A table of density of states near the Fermi level and Fermi velocity for crystals that contain selenium

For 6 crystals that contain selenium, the density of states near the Fermi level and Fermi velocity were calculated with PBEsol using FLEUR, and the results are given below. Before these calculations, the structures were relaxed with a different method, rev-vdW-DF2. The mean atomic mass was not calculated with the method above. It follows from the chemical formula. The results say nothing about whether each crystal can be made. Some of them have been described only on paper.

| crystal | structure | DOS within 0.2 eV of the Fermi level (states/eV per atom) | mean Fermi velocity (×10⁵ m/s) | mean atomic mass (u) |
|---|---|---|---|---|
| MnFeTeSe | Pmm2 | 0.53 | 3.531 | 79.3 |
| FeCuTeSe | Pmm2 | 0.84 | 2.476 | 81.5 |
| CrTeSe | P3m1 | 0.52 | 4.361 | 86.2 |
| TaSe2 | CdI2 type | 0.51 | 5.413 | 113.0 |
| PdPtSe2 | R3m | 0.55 | 6.350 | 114.9 |
| HgSnTeSe | R3m | 0.41 | 7.571 | 131.5 |

The density of states near the Fermi level ranges from 0.41 states/eV per atom for HgSnTeSe to 0.84 states/eV per atom for FeCuTeSe. Crystals with a higher Fermi velocity mostly have a lower density of states near the Fermi level. PdPtSe2 and CrTeSe break the pattern. The Fermi velocity is 6.350 ×10⁵ m/s for PdPtSe2 and 4.361 ×10⁵ m/s for CrTeSe, yet the density of states near the Fermi level of PdPtSe2, 0.55 states/eV per atom, is higher than the 0.52 states/eV per atom of CrTeSe.